Crystals of three elements: band gaps

The rows hold 8 crystals of three elements. Their band gaps are calculated values, obtained with HSE06 in VASP. The geometries come from an earlier relaxation with PBEsol. Mean atomic masses follow from the formulas. They are not results of the calculations.

| crystal | structure | mean atomic mass (u) | band gap (eV) |
|---|---|---|---|
| MgSc2O4 | R3m | 25.5 | 4.6 |
| ScInO3 | C2/m | 41.6 | 4.6 |
| ScBiO3 | cubic perovskite | 60.4 | 1.7 |
| InAlSb2 | Ima2 | 96.3 | 1.3 |
| NaZnAs | P4/nmm | 54.4 | 1.2 |
| GaSbN2 | P3m1 | 54.9 | 0.4 |
| Bi5As3Te6 | Pm | 145.4 | 0.0 |
| Cu2TeSe | P-6m2 | 83.4 | 0.0 |

Band gap and mean atomic mass run in opposite directions, as a rule. A larger band gap mostly comes with a lower mean atomic mass. One exception is ScBiO3. Its band gap is larger than that of NaZnAs, 1.7 eV against 1.2 eV. Yet its mean atomic mass is higher, 60.4 u against 54.4 u. Compare also InAlSb2 and GaSbN2. InAlSb2 has the larger band gap: 1.3 eV, while GaSbN2 has 0.4 eV. Its mean atomic mass is nevertheless higher: 96.3 u, while GaSbN2 has 54.9 u. Split the table. The 3 crystals that contain oxygen average 3.6 eV in band gap, the remaining ones 0.6 eV.